We report here the electron affinity, ionisation energy and minimum direct gap of 12 films with (110) faces, as calculated at the HSE06@PBE level in GPAW 26.7.0. All calculations were carried out on structures relaxed beforehand with PBE.

```
crystal          crystal structure                     film  electron affinity (eV)  ionisation energy (eV)  minimum direct gap (eV)
SiO2(110)                   rutile                    6.0 Å                     3.5                   9.503                     6.04
NbBO4(110)                I4_1/amd                    6.7 Å                     4.4                   9.091                     4.81
ZnO(110)               zinc blende                    4.9 Å                     4.3                   7.410                     3.13
RbKCl2(110)                 P4/mmm                   19.7 Å                     1.1                   7.091                     6.02
Cs2SnI4Br2(110)               Imm2                   20.6 Å                     5.0                   6.424                     1.40
ZnSe(110)              zinc blende                    8.1 Å                     3.7                   6.424                     2.76
Li2O(110)             antifluorite                    8.2 Å                     1.3                   6.126                     4.79
CaHF(110)             half-Heusler                    9.7 Å                     0.8                   5.651                     5.28
InP(110)               zinc blende                   16.8 Å                     4.1                   5.565                     1.45
AlInSbAs(110)               P222_1                   13.1 Å                     3.9                   5.173                     1.31
Si(110)                    diamond          7.7 Å, H-capped                     3.3                   5.136                     1.88
Ga3SbP2(110)                     –  12 Å, Sb at the surface                     3.6                   4.427                     1.17
```

Values of the minimum direct gap range from 1.17 eV for Ga3SbP2(110) to 6.04 eV for SiO2(110). A higher ionisation energy is, on the whole, accompanied by a larger minimum direct gap.

This tendency is not without exceptions. ZnO(110) has a higher ionisation energy than CaHF(110) (7.410 eV against 5.651 eV), yet its minimum direct gap is smaller (3.13 eV against 5.28 eV). The same holds for NbBO4(110) relative to RbKCl2(110). Although the ionisation energy of NbBO4(110) (9.091 eV) is higher than that of RbKCl2(110) (7.091 eV), the minimum direct gap of NbBO4(110) (4.81 eV) is smaller than that of RbKCl2(110) (6.02 eV). CaHF(110) and InP(110) have almost the same ionisation energy (5.651 eV and 5.565 eV) but clearly different values of the minimum direct gap (5.28 eV and 1.45 eV). Separating the table into the 4 crystals that contain oxygen and the others gives mean minimum direct gaps of 4.69 eV and 2.66 eV respectively.